Below are minimum optical phonon frequency, volume per atom and maximum zone-centre phonon frequency without LO shift of 10 crystals that contain copper. The values come from PBEsol calculations run in the unnamed plane-wave code.

| crystal | structure | min. optical phonon at Γ (cm⁻¹) | volume per atom (Å³) | max. phonon at Γ, no LO shift (cm⁻¹) |
|---|---|---|---|---|
| In2CuAgS4 | I-4 | 49.40 | 22.235 | 315.36 |
| In3CuAg | P3m1 | 61.82 | 20.637 | 152.20 |
| InCuSe2 | R-3m | 57.11 | 19.625 | 164.09 |
| Zr3Al3Cu2Pt | P-62m | 119.77 | 16.626 | 356.49 |
| Al5Cu | P-3m1 | 19.29 | 15.290 | 323.17 |
| AlCuAg2 | Pmm2 | 80.17 | 14.872 | 271.52 |
| TiTaCu2 | P-6m2 | 67.17 | 14.481 | 245.03 |
| Ti2Al2NiCu2Pt | P-4m2 | 68.04 | 13.440 | 329.66 |
| NiCu2Pt | C2/m | 113.82 | 12.105 | 263.26 |
| Cu2GeSnO6 | R3 | 127.26 | 10.310 | 654.93 |

Crystals with a larger volume per atom mostly have a lower minimum optical phonon frequency. In3CuAg and Al5Cu break the pattern. Volume per atom: 20.637 Å³ for In3CuAg, 15.290 Å³ for Al5Cu. Minimum optical phonon frequency: 61.82 cm⁻¹ for In3CuAg, 19.29 cm⁻¹ for Al5Cu, so the minimum optical phonon frequency of In3CuAg is higher. Of all entries, Cu2GeSnO6 shows the highest minimum optical phonon frequency (127.26 cm⁻¹) and Al5Cu the lowest (19.29 cm⁻¹).